### Calculated maximum lasting d-shell moment, Sommerfeld coefficient and quasiparticle mass enhancement of crystals of space group P4/mbm

Using w2dynamics at the PBEsol+DMFT level, I obtained the maximum lasting d-shell moment, Sommerfeld coefficient and quasiparticle mass enhancement for 6 crystals of space group P4/mbm, as tabulated below. The structures used here had been relaxed beforehand with r2SCAN, a different method. DMFT describes the paramagnet at 600 K.

| crystal | max. lasting moment of a d shell (μB) | Sommerfeld coefficient γ (mJ/(K²·mol of atoms)) | mass enhancement |
|---|---|---|---|
| Ti3Si2 | 0.195 | 2.37 | 1.18 |
| Ti2WSi2 | 0.078 | 0.85 | 1.08 |
| TiTa2Si2 | 0.081 | 0.60 | 1.07 |
| Ti2TaSi2 | 0.084 | 1.19 | 1.09 |
| Ti2In5 | 0.411 | 2.19 | 1.39 |
| FeGePb | 1.692 | 20.13 | 4.19 |

Of all entries, FeGePb has the largest Sommerfeld coefficient (20.13 mJ/(K²·mol of atoms)) and TiTa2Si2 the smallest (0.60 mJ/(K²·mol of atoms)). I observe a tendency for the Sommerfeld coefficient to increase along with the quasiparticle mass enhancement, with some exceptions. An exception: Ti2In5 has a larger quasiparticle mass enhancement than Ti3Si2 (1.39 against 1.18), yet its Sommerfeld coefficient of 2.19 mJ/(K²·mol of atoms) is smaller than the 2.37 mJ/(K²·mol of atoms) of Ti3Si2.